### Calculated band gap, ionisation energy and electron affinity for films that contain potassium

Below are 14 films that contain potassium, each with its band gap, ionisation energy and electron affinity as calculated with HSE06@PBE in GPAW. The crystal structures were relaxed beforehand with PBEsol, a different method from the one used here.

| crystal | crystal structure | film | band gap (eV) | ionisation energy (eV) | electron affinity (eV) |
|---|---|---|---|---|---|
| KYF4(11-20) | R-3m | 5.9 Å | 8.37 | 9.646 | 1.275 |
| KClO4(001) | Pnma | 10.9 Å | 7.64 | 8.816 | 1.171 |
| KNaF2(11-20) | R-3m | 3.5 Å | 6.95 | 7.906 | 0.952 |
| KClO3(010) | – | 8 Å, O at the surface | 6.78 | 7.748 | 0.967 |
| K3Na2Cl5(010) | Immm | 12.1 Å | 6.25 | 7.318 | 1.069 |
| RbK5Cl6(010) | C2/m | 13.4 Å | 5.66 | 6.875 | 1.217 |
| K2MgCl4(100) | I4/mmm | 7.4 Å | 5.54 | 7.051 | 1.507 |
| KInS2(110) | I-42d | 5.1 Å | 3.80 | 5.867 | 2.063 |
| KAlTe2(101) | I4/mcm | 5.3 Å | 3.03 | 4.991 | 1.962 |
| K2HgO2(100) | I4/mmm | 7.8 Å | 2.75 | 4.098 | 1.349 |
| KBiS2(11-20) | – | 10 Å, K at the surface | 1.84 | 4.788 | 2.951 |
| K4PdPt(11-20) | R-3m | 10.7 Å | 1.21 | 3.188 | 1.981 |
| K4ZnP2(11-20) | R-3m | 5.6 Å | 1.11 | 2.471 | 1.358 |
| KSr2AsI2(11-20) | P-6m2 | 6.7 Å | 0.79 | 2.973 | 2.183 |

Crystals with a larger electron affinity mostly have a smaller band gap. KInS2(110) and K4ZnP2(11-20) go against this. KInS2(110) has the larger electron affinity, 2.063 eV to 1.358 eV, while its band gap of 3.80 eV is larger than the 1.11 eV of K4ZnP2(11-20). The 5 crystals that contain chlorine have a mean electron affinity of 1.186 eV. The others average 1.786 eV.